**Calculated surface energy and band gap of films with (100) faces that contain sulfur**

This table collects calculated surface energy and band gap for 11 films with (100) faces that contain sulfur. All values come from LDA calculations carried out in Quantum ESPRESSO.

```
crystal        crystal structure    film  surface energy (J/m²)  band gap (eV)
Zr2TeSO2(100)               P2_1   5.8 Å                  1.000          0.916
ZrSiS(100)                P4/nmm   5.3 Å                  2.077          0.000
LiAgS(100)                  Cmcm   9.0 Å                  0.458          2.037
Zn5TeS4(100)               I-4m2   3.9 Å                  0.476          1.670
IrSbS(100)                Pmn2_1   7.7 Å                  1.684          0.000
Pb5SeS4(100)              I4/mmm   6.3 Å                  0.700          0.000
Sc2SeS2(100)               I-4m2   9.4 Å                  0.871          0.000
BeGaAgS3(100)                P-1   9.7 Å                  0.992          0.594
PdS2(100)                   Pbca   8.3 Å                  0.908          0.000
Cd2SeS(100)               Pmn2_1   6.2 Å                  0.462          1.786
Pd4S(100)                P-42_1c  10.1 Å                  1.904          0.000
```

The surface energy ranges from 0.458 J/m² for LiAgS(100) to 2.077 J/m² for ZrSiS(100). On the whole, the surface energy is lower where the band gap is larger. The tendency does not hold for Zr2TeSO2(100) and Pb5SeS4(100). With a band gap of 0.916 eV, Zr2TeSO2(100) exceeds Pb5SeS4(100) (0.000 eV), while its surface energy of 1.000 J/m² is higher than the 0.700 J/m² of Pb5SeS4(100). Crystals that contain selenium, 3 in number, show a mean surface energy of 0.678 J/m², compared with 1.187 J/m² for the rest.